Calculated density and mean nearest-neighbour distance for crystals of space group I-4

The table lists density and mean nearest-neighbour distance for 12 crystals of space group I-4, calculated with PET-OMat-S in UPET. Mean atomic masses are taken from the formulas, not from the calculations.

| crystal | density (g/cm³) | mean nearest-neighbour distance (Å) | mean atomic mass (u) |
|---|---|---|---|
| Pt3P | 16.4 | 2.3790 | 154 |
| Cd2GeSnAs4 | 5.3 | 2.5609 | 89 |
| Al2CdSe4 | 4.3 | 2.4621 | 69 |
| BaCaW2O8 | 5.9 | 1.9617 | 56 |
| ZnCdGe2P4 | 4.3 | 2.3871 | 56 |
| Ni3P | 7.9 | 2.2271 | 52 |
| HfSiGe2O8 | 6.7 | 1.7851 | 40 |
| Li2CdSiS4 | 2.8 | 2.2793 | 35 |
| GaInB2N4 | 6.0 | 1.7264 | 33 |
| ZnSO4 | 2.8 | 1.5699 | 27 |
| LiMnPO4 | 2.9 | 1.7001 | 22 |
| TiSi5N8 | 3.5 | 1.7615 | 21 |

- The mean atomic mass and the mean nearest-neighbour distance largely follow each other: a higher mean atomic mass usually comes with a larger mean nearest-neighbour distance.
- Pt3P departs from this. Its mean atomic mass is higher than that of Al2CdSe4 (154 u against 69 u), yet its mean nearest-neighbour distance is smaller (2.3790 Å against 2.4621 Å).
- Likewise, BaCaW2O8 combines a higher mean atomic mass than Li2CdSiS4 (56 u versus 35 u) with a smaller mean nearest-neighbour distance (1.9617 Å versus 2.2793 Å).
- The largest mean nearest-neighbour distance is found for Cd2GeSnAs4 and the smallest mean nearest-neighbour distance for ZnSO4, at 2.5609 Å and 1.5699 Å.

The calculations do not establish that these crystals can all be made. Some have never existed outside of paper.